## Computed maximum atomic spin moments for crystals of three elements

Calculations with revPBE, carried out in PySCF 2.15.1, provide the maximum atomic spin moments of the 12 crystals of three elements listed in the table below. Structural relaxation had been carried out beforehand with PBEsol, and the resulting structures were used without further change. Whereas the other quantities were calculated, the mean atomic mass is fixed by the chemical formula.

```
crystal           structure  mean atomic mass (u)  max. spin moment of an atom (μB)
MnMo3P4               P-6m2                    58                              0.98
GdRh3B                Pm-3m                    95                              7.04
SmScIr4               F-43m                   161                              5.79
Gd2AuSn4              P-4m2                   141                              7.12
GdNi3B                Pm-3m                    69                              7.03
SrCoO3     cubic perovskite                    39                              1.87
Fe2Co3Ni3             P-4m2                    58                              2.87
TbZn2Ga             Heusler                    90                              6.50
CoMoSi         half-Heusler                    61                              0.46
GdPd3B                Pm-3m                    97                              7.06
GdAg3B                Pm-3m                    98                              7.38
HfCoSi         half-Heusler                    89                              0.45
```

A tendency can be observed for the maximum atomic spin moment to be larger in crystals whose mean atomic mass is higher, though not without exceptions. The tendency does not hold for HfCoSi and Fe2Co3Ni3. The mean atomic mass is 89 u for HfCoSi and 58 u for Fe2Co3Ni3, but the maximum atomic spin moment of HfCoSi, 0.45 μB, is smaller than the 2.87 μB of Fe2Co3Ni3. In mean atomic mass, TbZn2Ga and HfCoSi are almost equal, at 90 u and 89 u. In maximum atomic spin moment, by contrast, they differ distinctly, at 6.50 μB and 0.45 μB.